Computed quasiparticle mass enhancement, Sommerfeld coefficient and maximum lasting d-shell moment of crystals of space group Cmmm

For 14 crystals of space group Cmmm I ran PBEsol+DMFT calculations in w2dynamics. The table gives the resulting quasiparticle mass enhancement, Sommerfeld coefficient and maximum lasting d-shell moment. All structures had been relaxed with PBEsol first. The DMFT results are for the paramagnetic state at 600 K.

```
crystal      mass enhancement  Sommerfeld coefficient γ (mJ/(K²·mol of atoms))  max. lasting moment of a d shell (μB)
Al3Pd5                  1.019                                             0.81                                   0.01
MnIr5                   1.976                                             4.67                                   1.69
CrNi5                   2.190                                             7.42                                   1.64
Zn2CdCo6Si3             1.423                                             1.88                                   0.16
AuPd3                   1.203                                             4.41                                   0.12
Cr5Ni                   1.419                                             3.36                                   0.57
Li2CdCo6Si3             1.455                                             1.30                                   0.16
MnCr5                   1.315                                             2.60                                   0.35
BaCu3O4                 3.014                                             2.80                                   0.44
TiVO4                   3.107                                             9.84                                   0.89
V2ZnAl5                 1.379                                             1.60                                   0.39
AgPd3                   1.185                                             3.27                                   0.09
Cr5Co                   2.024                                             9.14                                   0.85
Cr5Fe                   1.926                                             7.60                                   1.11
```

Crystals with a larger quasiparticle mass enhancement mostly have a larger maximum lasting d-shell moment too. One exception: BaCu3O4 has a larger quasiparticle mass enhancement than Cr5Fe, 3.014 against 1.926, but its maximum lasting d-shell moment is smaller, 0.44 μB against 1.11 μB.